# Density and mean nearest-neighbour distance computed for crystals that contain cadmium

For 8 crystals that contain cadmium I have put together the density and mean nearest-neighbour distance below. None of these numbers are measured. They come from PBEsol calculations run in GPAW 26.7.0. The mean atomic mass is fixed by the formula, so it is not something the calculations produced.

```
crystal             density (g/cm³)  mean atomic mass (u)  mean nearest-neighbour distance (Å)
CdPbSe2 (Pmn2_1)                7.6                119.39                                 2.81
CdSn2Pb3Se6 (Cmmm)              7.5                120.44                                 2.90
In2Cd3SnO8 (Cm)                 6.8                 58.11                                 2.10
Cd4TeSeS2 (Cmmm)                6.8                 90.04                                 2.78
Zn2CdS3 (I-4m2)                 4.5                 56.56                                 2.36
Cd5TeS4 (I4/m)                  6.4                 81.79                                 2.63
CaGa2CdPd (P4/nmm)              6.6                 79.67                                 2.68
Cd3HgS4 (Pm)                    5.6                 83.26                                 2.52
```

- The mean nearest-neighbour distance ranges from 2.10 Å for In2Cd3SnO8 up to 2.90 Å for CdSn2Pb3Se6.
- On the whole, the mean atomic mass goes up with the mean nearest-neighbour distance: where the mean nearest-neighbour distance is larger, the mean atomic mass is mostly higher too.
- Compare CaGa2CdPd with Cd3HgS4: the mean nearest-neighbour distance is 2.68 Å for CaGa2CdPd and 2.52 Å for Cd3HgS4, so CaGa2CdPd has the larger mean nearest-neighbour distance. Even so, its mean atomic mass of 79.67 u is lower than the 83.26 u of Cd3HgS4.
- Although CdPbSe2 and Cd4TeSeS2 hardly differ in mean nearest-neighbour distance (2.81 Å, 2.78 Å), they differ clearly in mean atomic mass (119.39 u, 90.04 u).